Density and volume per atom for crystals of space group Cmmm: calculated values

Below, the density and volume per atom are listed for 9 crystals of space group Cmmm. These values were obtained from calculations with PET-OMat-S in UPET. The column with the mean atomic mass is given by the formula alone and is not a calculated result.

| crystal | density (g/cm³) | mean atomic mass (u) | volume per atom (Å³) |
|---|---|---|---|
| W5Mo | 17.4 | 169.19 | 16.1 |
| TaNbAl10Pt4 | 8.9 | 82.75 | 15.5 |
| WSi | 12.1 | 105.96 | 14.6 |
| TaBiO4 | 8.6 | 75.65 | 14.5 |
| TaVO4 | 7.1 | 49.31 | 11.5 |
| TaFeO4 | 7.2 | 50.13 | 11.5 |
| MnFe14Co | 8.2 | 55.98 | 11.4 |
| CoNiCu2 | 9.0 | 61.18 | 11.3 |
| TiCrN | 5.7 | 37.96 | 11.1 |

The volume per atom is largest for W5Mo (16.1 Å³) and smallest for TiCrN (11.1 Å³). Where the volume per atom is larger, the mean atomic mass is mostly higher too. This does not hold for TaVO4 and CoNiCu2. The volume per atom of TaVO4 is larger (11.5 Å³ against 11.3 Å³), but its mean atomic mass is lower, at 49.31 u against 61.18 u.